Computed band gap and elastic constant C11 for a set of crystals that contain bromine

For 6 crystals that contain bromine, the band gap and elastic constant C11 were calculated with PBE+D3(BJ), using SIESTA 5.4.2. The table collects the results.

| crystal | band gap (eV) | C11 (GPa) |
|---|---|---|
| LiBr (rock salt) | 5.21 | 66.3 |
| Li2CuBr3 (P-3m1) | 2.38 | 64.3 |
| KSr2AsBr2 (P-6m2) | 0.82 | 46.0 |
| KBr (rock salt) | 4.67 | 44.6 |
| Rb3BrCl2 (P-6m2) | 4.42 | 20.8 |
| Cs3BrCl2 (P-6m2) | 4.56 | 17.1 |

The elastic constant C11 ranges from 17.1 GPa for Cs3BrCl2 to 66.3 GPa for LiBr. For these crystals, the elastic constant C11 and the band gap appear unrelated.